## Crystals that contain arsenic, calculated density and effective hole mass

The following density and effective hole mass values were obtained from VASP calculations with TPSS. The set comprised 8 crystals that contain arsenic.

```
crystal,structure,density (g/cm³),hole mass (mₑ)
Ga3As2P,Imm2,4.830,0.13
CsRbAgAsCl6,F-43m,3.538,0.42
Mg6As2PBr3,R32,3.033,0.55
AlInAs2,R3m,4.647,0.12
CaSiAs2,I-42d,3.755,0.27
Mg6AsP2Br3,R32,2.852,0.60
Al2Ga3InAs6,P3m1,4.729,0.15
MgSiAs2,Pna2_1,3.510,0.31
```

Crystals with a larger effective hole mass generally had a lower density. Against the tendency, Ga3As2P shows a larger effective hole mass than AlInAs2 (0.13 mₑ vs. 0.12 mₑ), while its density is higher (4.830 g/cm³ vs. 4.647 g/cm³). The highest density in the table belonged to Ga3As2P, at 4.830 g/cm³, and the lowest to Mg6AsP2Br3, at 2.852 g/cm³. The mean density was 3.132 g/cm³ among the 3 crystals that contain magnesium and 4.300 g/cm³ among the rest.